Using LDA in GPAW, we calculated the band gap and mean nearest-neighbour distance of 10 crystals that contain oxygen, and the results are collected in the table below. The figure for mean atomic mass is no product of the calculations: the formula fixes it.

| crystal | structure | mean atomic mass (u) | band gap (eV) | mean nearest-neighbour distance (Å) |
|---|---|---|---|---|
| TiO | NiAs type | 31.93 | 0.0 | 2.106 |
| CdO | wurtzite | 64.20 | 0.0 | 2.152 |
| YScAl2O6 | P4/mmm | 28.38 | 1.8 | 1.951 |
| ScAgO2 | P6_3/mmc | 46.21 | 2.3 | 2.036 |
| ZrHfPb2O6 | P4/mmm | 78.01 | 2.3 | 2.212 |
| SrO | rock salt | 51.81 | 3.2 | 2.538 |
| ScAsO4 | I4_1/amd | 30.65 | 3.8 | 1.765 |
| SiO2 | I-4 | 20.03 | 5.7 | 1.618 |
| SiO2 | P3_121 | 20.03 | 5.8 | 1.620 |
| YPO4 | I4_1/amd | 30.65 | 6.0 | 1.665 |

The mean nearest-neighbour distance spans the range from 1.618 Å for SiO2 (I-4) to 2.538 Å for SrO. On the whole, crystals with a higher mean atomic mass also have a larger mean nearest-neighbour distance, though the rule is not strict. The comparison of YPO4 with YScAl2O6 goes against the trend. With 30.65 u to 28.38 u, YPO4 has the higher mean atomic mass, but with 1.665 Å to 1.951 Å, its mean nearest-neighbour distance is the smaller of the two. As a rule, LDA gives band gaps that are smaller than the measured ones.